## Calculated volume per atom, minimum direct gap and lattice parameter c of crystals of space group I-4m2

The table below lists the volume per atom, minimum direct gap and lattice parameter c of 12 crystals of space group I-4m2, which I calculated with PBEsol+D3(BJ) in GPAW 26.7.0. I have included the mean atomic mass, but it was not calculated in the same sense as the other columns. It comes from the formula alone.

```
crystal     volume per atom (Å³)  mean atomic mass (u)  minimum direct gap (eV)   c (Å)
Al2BAsP2                    17.6                  33.6                    0.624  16.171
Al2GaP3                     20.1                  36.1                    1.726  16.287
Al3AsP2                     20.8                  36.3                    1.710  16.472
Al2GaAsP2                   20.8                  43.4                    1.621  16.489
Al2InAsP2                   22.2                  50.9                    1.653  16.860
AlGa2As2P                   21.6                  57.9                    1.404  16.706
Al2GaAs3                    22.4                  58.1                    1.332  16.880
Al2InAs2P                   23.0                  58.3                    1.261  17.024
AlGa2As3                    22.4                  65.2                    0.996  16.858
Al3Sb2As                    26.2                  66.6                    0.942  17.762
Mg2HgTe2Se                  30.0                  97.2                    0.884  18.064
Zn2HgTe2Se                  27.0                 110.9                    0.321  17.999
```

Where the volume per atom is larger, the lattice parameter c is mostly larger as well. I would point to AlGa2As3 and Al2InAsP2 as a case that goes against this. Although AlGa2As3 has the larger volume per atom (22.4 Å³, compared with 22.2 Å³), its lattice parameter c (16.858 Å) is smaller than that of Al2InAsP2 (16.860 Å). Splitting the table into the 7 crystals that contain phosphorus and the rest, I find mean values of volume per atom of 20.9 Å³ and 25.6 Å³.